r2SCAN calculations in the unnamed code supplied the effective hole mass and band gap of the 6 crystals that contain sulfur in the following table. Before these calculations, all structures were relaxed with PBE. Mean atomic masses were obtained from the formulae rather than computed. The calculations cannot tell whether each of these crystals can be made, and a number of them are purely hypothetical.

```
crystal	structure	hole mass (mₑ)	band gap (eV)	mean atomic mass (u)
ScAgSO	I-4m2	0.608	0.6	50
Pb4Te2SeS	Pmm2	0.132	0.7	149
CdPbSeS	R3m	0.372	1.6	108
CdZnS2	P-4m2	0.376	1.8	60
Mg3TeS2	P3m1	0.489	1.9	44
MgAlInS4	Imma	0.848	2.1	42
```

The band gap and the mean atomic mass broadly run against each other: crystals whose band gap is larger mostly have a lower mean atomic mass. An exception is CdPbSeS: its band gap is larger than that of ScAgSO (1.6 eV against 0.6 eV), yet its mean atomic mass is higher (108 u against 50 u). The band gap ranges from 0.6 eV for ScAgSO to 2.1 eV for MgAlInS4.